Table of change in volume per atom, substitution energy and distance to the site's neighbours: silicon-doped crystals

The change in volume per atom, substitution energy and distance to the site's neighbours of 11 silicon-doped crystals were computed in SevenNet 0.13.0 at the SevenNet-l3i5 level and are listed here.

```
crystal      crystal structure                      defect  change in volume (%)  substitution energy (eV)  mean distance to neighbours (Å)
Ba2SnO4                 I4/mmm  Si-doped, cell of 35 atoms                -3.273                     -1.82                             1.88
Sb                        R-3m  Si-doped, cell of 32 atoms                -1.535                      0.94                             3.02
GaFe                 CsCl type  Si-doped, cell of 32 atoms                -1.262                     -0.53                             2.42
TiAl2                 I4_1/amd  Si-doped, cell of 24 atoms                -1.048                     -0.15                             2.82
Th2GaH4                 I4/mcm  Si-doped, cell of 42 atoms                -0.435                     -0.20                             3.16
Al3InAs4                I4/mmm  Si-doped, cell of 32 atoms                -0.417                      0.46                             2.49
Al2Ga4SbAs5               P3m1  Si-doped, cell of 36 atoms                 0.169                      1.49                             2.47
AlBN2                   Pmc2_1  Si-doped, cell of 64 atoms                 1.338                     -0.05                             1.76
HfNb2CN2                 P-3m1  Si-doped, cell of 24 atoms                 3.067                      2.15                             2.48
Mo2C                     P-31m  Si-doped, cell of 27 atoms                 3.346                      2.32                             2.39
RuO2                  P4_2/mnm  Si-doped, cell of 24 atoms                 3.695                      3.46                             2.23
```

Of all entries, Si-doped RuO2 reaches the highest substitution energy (3.46 eV) and Si-doped Ba2SnO4 the lowest (-1.82 eV). Where the change in volume per atom is larger, the substitution energy is usually higher too. The tendency fails for Si-doped Th2GaH4 and Si-doped Sb. Although Si-doped Th2GaH4 has the larger change in volume per atom, -0.435 % against -1.535 %, its substitution energy of -0.20 eV is lower than the 0.94 eV of Si-doped Sb. The energies describe neutral defects, with atoms exchanged with the pure elements.